### The formation energy and volume per atom of crystals that contain silicon

This section treats 14 crystals that contain silicon. The table gives their formation energy and volume per atom, each computed with r2SCAN in VASP 6.6.1.

| crystal | structure | formation energy (eV/atom) | volume per atom (Å³) |
|---|---|---|---|
| SiGeSn2Se8 | Pmmm | -0.0751 | 25.35 |
| ZrReSi | P-62m | -0.8440 | 16.02 |
| SiGe | P1 | 0.2042 | 19.38 |
| Li8SiSnO8 | Amm2 | -2.3245 | 9.67 |
| IrSi | Pnma | -0.7361 | 14.17 |
| Lu2SiGeO7 | Cm | -3.1747 | 13.13 |
| Ru4Si3Pb | R3 | -0.2177 | 14.65 |
| Ta10Si3Ge3 | Fmm2 | -0.5130 | 16.19 |
| ZrSiGe2O8 | Cmmm | -2.4843 | 9.83 |
| ZrTiSi2Ge2 | P2 | -0.4565 | 16.20 |
| Al2Si2O7 | Fd-3m | -2.8720 | 8.25 |
| SiGeSn2O8 | P2_1 | -2.0635 | 10.26 |
| SiGe2SnO8 | C2/m | -2.0424 | 9.57 |
| HfNiPd2Si4 | Pm | -0.3624 | 15.00 |

Crystals with a larger volume per atom mostly have a higher formation energy as well. Compare Lu2SiGeO7 with SiGe2SnO8. The volume per atom of Lu2SiGeO7 is larger (13.13 Å³ against 9.57 Å³), while its formation energy is lower (-3.1747 eV/atom against -2.0424 eV/atom). For the 6 crystals that contain oxygen, the volume per atom averages 10.12 Å³. The remaining crystals average 17.12 Å³.